**Calculated lattice parameter a, effective hole mass and band gap of crystals of space group Fm-3m that contain chlorine**

This table gives the lattice parameter a, effective hole mass and band gap of 7 crystals of space group Fm-3m that contain chlorine as calculated with PBE in SIESTA 5.4.2.

```
crystal,a (Å),hole mass (mₑ),band gap (eV)
ZrVCl6,9.8141,3.0,0.664
K2AuSbCl6,10.7624,0.3,0.343
Cs2AgSbCl6,10.8684,0.4,1.406
K2NaAsCl6,10.4099,2.4,3.022
K2ScAuCl6,10.4590,0.8,2.115
K2YAuCl6,10.7376,0.8,2.341
LiScAg2Cl6,9.8278,1.4,1.767
```

The lattice parameter a spans from 9.8141 Å for ZrVCl6 to 10.8684 Å for Cs2AgSbCl6. Crystals with a larger effective hole mass tend to have a smaller lattice parameter a. The effective hole mass of Cs2AgSbCl6 is larger than that of K2AuSbCl6, 0.4 mₑ compared with 0.3 mₑ, and still its lattice parameter a is larger: 10.8684 Å for Cs2AgSbCl6, 10.7624 Å for K2AuSbCl6. A mean lattice parameter a of 10.6530 Å is found for the 3 crystals that contain gold, compared with 10.2301 Å for all others.